# Phosphorus vacancies: maximum shift of a host atom and outward shift of the neighbours

The table below lists the maximum shift of a host atom and outward shift of the neighbours of 12 phosphorus vacancies, as calculated with PBE in VASP 6.6.1.

\begin{tabular}{lrrrr}
\hline
crystal & crystal structure & defect & max. shift of a host atom (Å) & mean outward shift of neighbours (Å) \\
\hline
Al5Sb2P3 & R3m & P vacancy (site 1 of 3), cell of 39 atoms & 1.207 & -0.370 \\
GaIn4AsP4 & R3m & P vacancy (site 2 of 4), cell of 29 atoms & 0.556 & -0.251 \\
AlGaPN & Pmm2 & P vacancy, −0.5\% biaxial strain in the (001) plane, cell of 31 atoms & 0.429 & -0.227 \\
Ga5P4N & R3m & P vacancy (site 4 of 4), cell of 29 atoms & 0.337 & -0.180 \\
LaZnPO & P4/nmm & P vacancy, −2.4\% biaxial strain in the (001) plane, cell of 31 atoms & 0.158 & -0.156 \\
GaB3P4 & P-43m & P vacancy, cell of 31 atoms & 1.053 & -0.136 \\
Al2AsP & R3m & P vacancy (site 2 of 2), cell of 31 atoms & 0.483 & -0.132 \\
AlIn5P6 & Pm & P vacancy (site 6 of 6), cell of 23 atoms & 0.513 & -0.113 \\
TaNbP2 & Imm2 & P vacancy (next to 4 Nb and 2 Ta), −2\% biaxial strain in the (001) plane, cell of 35 atoms & 0.041 & -0.003 \\
TaNb3P4 & Pmm2 & P vacancy (site 2 of 4), cell of 31 atoms & 0.058 & 0.007 \\
Rh2P & antifluorite & P vacancy, cell of 23 atoms & 0.027 & 0.027 \\
FeP2 & Pnnm & P vacancy, cell of 23 atoms & 0.318 & 0.165 \\
\hline
\end{tabular}

Among the crystals listed, the P vacancy in FeP2 has the largest outward shift of the neighbours, at 0.165 Å, and the P vacancy in Al5Sb2P3 the smallest, at −0.370 Å. The maximum shift of a host atom and the outward shift of the neighbours tend to move in opposite directions: where the maximum shift of a host atom is larger, the outward shift of the neighbours is mostly smaller.

One departure from this pattern concerns the P vacancy in GaB3P4 and the P vacancy in AlGaPN. The maximum shift of a host atom of the P vacancy in GaB3P4 is larger (1.053 Å against 0.429 Å), while its outward shift of the neighbours is larger (−0.136 Å against −0.227 Å). The 4 crystals that contain aluminium have a mean outward shift of the neighbours of −0.210 Å, against −0.066 Å for the remaining entries.